## Density and effective electron mass of crystals that contain mercury

Calculations with PBEsol in Quantum ESPRESSO 7.5 provide the density and effective electron mass of the 14 crystals that contain mercury compiled below.

| crystal | density (g/cm³) | electron mass (mₑ) |
|---|---|---|
| Zn3HgSe4 (Pm) | 6.21 | 0.05 |
| MgHgSe2 (P-4m2) | 5.79 | 0.07 |
| Cd4HgS5 (R3m) | 5.39 | 0.07 |
| MgHgS2 (P3m1) | 5.00 | 0.11 |
| Zn3CdHgS5 (R3m) | 5.19 | 0.11 |
| Mg2Cd2HgS5 (R3m) | 4.39 | 0.13 |
| MgHgS2 (P-4m2) | 5.02 | 0.14 |
| Mg3Zn2HgO6 (C2) | 5.49 | 0.21 |
| Cs2HgS (Heusler) | 5.89 | 0.30 |
| K2Hg3Sn2S8 (C2) | 4.73 | 0.37 |
| K2Hg3Ge2S8 (C2) | 4.65 | 0.39 |
| MgHgO2 (R-3m) | 8.01 | 0.41 |
| Zn3HgPbS5 (R3m) | 5.59 | 0.60 |
| Na2HgO2 (I4/mmm) | 5.99 | 0.65 |

The density ranges from 4.39 g/cm³ for Mg2Cd2HgS5 to 8.01 g/cm³ for MgHgO2. Sorting the crystals by effective electron mass does not produce any clear ordering in density. Calculations of this kind do not establish whether all of these crystals can be made, and some of them exist only on paper.